# Mean nearest-neighbour distance, density and formation energy of crystals of four elements

For 10 crystals of four elements, the table reports the mean nearest-neighbour distance, density and formation energy. These are calculated values: SIESTA was used with LDA throughout.

| crystal | structure | mean nearest-neighbour distance (Å) | density (g/cm³) | formation energy (eV/atom) |
|---|---|---|---|---|
| V2MnCrO7 | C2 | 1.79 | 4.3 | -2.51 |
| GaInAsN | Pc | 2.14 | 6.1 | -0.15 |
| NbVPC | R3m | 2.19 | 6.4 | -0.68 |
| NbSiSnC | P3m1 | 2.25 | 6.5 | 0.48 |
| CoNiPd2Si4 | Pm | 2.30 | 7.1 | -0.58 |
| NbMo3Se4S4 | Pm | 2.44 | 6.1 | -0.98 |
| Al4AgRhRu2 | R-3m | 2.54 | 8.1 | -0.65 |
| Ta2WMoSe8 | Pmm2 | 2.55 | 8.7 | -0.72 |
| MgCdHg3Se5 | Imm2 | 2.60 | 6.8 | -0.48 |
| CdPbTeS | R3m | 2.85 | 7.8 | -0.46 |

The highest density in the table belongs to Ta2WMoSe8, at 8.7 g/cm³. The lowest belongs to V2MnCrO7, at 4.3 g/cm³. As a general tendency, the density is higher where the mean nearest-neighbour distance is larger. Compare NbMo3Se4S4 with NbSiSnC. Although NbMo3Se4S4 has the larger mean nearest-neighbour distance (2.44 Å, against 2.25 Å for NbSiSnC), its density of 6.1 g/cm³ is lower than the 6.5 g/cm³ of NbSiSnC. Likewise, MgCdHg3Se5 has a larger mean nearest-neighbour distance than Al4AgRhRu2 (2.60 Å and 2.54 Å), yet the density of MgCdHg3Se5 (6.8 g/cm³) is lower than the density of Al4AgRhRu2 (8.1 g/cm³). The densities here are likely slightly too high, since LDA usually gives volumes slightly smaller than measured.